The following table holds calculated change in volume per atom and substitution energy for 11 hafnium-doped crystals. The calculations used PET-OMat-S and were run in UPET.

| crystal | crystal structure | defect | change in volume (%) | substitution energy (eV) |
|---|---|---|---|---|
| TiSi2C3 | P3m1 | Hf-doped, cell of 48 atoms | 0.98 | 0.3 |
| ZrV2 | I4_1/amd | Hf-doped, +2.4% biaxial strain in the (001) plane, cell of 24 atoms | -0.18 | -0.1 |
| TiSi2 | Fddd | Hf-doped, cell of 36 atoms | 1.36 | 0.5 |
| ZrN | rock salt | Hf-doped, cell of 32 atoms | -0.23 | 0.0 |
| TaNbC2 | R-3m | Hf-doped, cell of 28 atoms | 0.63 | -1.1 |
| TaNbN2 | P-6m2 | Hf-doped, cell of 36 atoms | 0.43 | -1.3 |
| TiNbAl5Cu | P4/mmm | Hf-doped, cell of 32 atoms | 1.20 | 0.2 |
| ZrNb2CN2 | Immm | Hf-doped, cell of 30 atoms | -0.22 | -0.1 |
| Ti5Nb | P6/mmm | Hf-doped, cell of 36 atoms | 0.83 | 0.1 |
| YSc2AlN4 | P2/m | Hf-doped, cell of 32 atoms | -1.90 | -1.3 |
| Zr3CN | R-3 | Hf-doped, cell of 30 atoms | -0.22 | 0.0 |

Crystals with a higher substitution energy tend to have a larger change in volume per atom as well, though not without exception. Compare Hf-doped ZrN and Hf-doped TaNbN2: the first has the higher substitution energy, 0.0 eV against -1.3 eV, but its change in volume per atom is smaller, -0.23 % against 0.43 %. A mean substitution energy of 0.3 eV is found for the 4 crystals that contain titanium, compared with -0.6 eV for the rest.

The defect energies apply to neutral defects, with atoms exchanged with the pure elements.